Computed effective electron mass and elastic constant C33 across crystals that contain zinc

For 6 crystals that contain zinc I computed the effective electron mass and elastic constant C33 with PBE+D3(BJ) in SIESTA, and the results are collected in the table below.

| crystal | electron mass (mₑ) | C33 (GPa) |
|---|---|---|
| ZnGeN2 (R-3m) | 0.390 | 405.69 |
| ZnSiN2 (R-3m) | 0.427 | 534.46 |
| Ba3ZnP2S (P4/mmm) | 0.392 | 95.77 |
| MgZn3Te2S2 (P3m1) | 0.137 | 90.77 |
| ZnHgS2 (P3m1) | 0.085 | 122.71 |
| ZnSnO2 (P4mm) | 0.515 | 21.27 |

There is no obvious connection between the elastic constant C33 and the effective electron mass across these crystals. Of all the entries, ZnSiN2 shows the highest elastic constant C33 (534.46 GPa) and ZnSnO2 the lowest (21.27 GPa).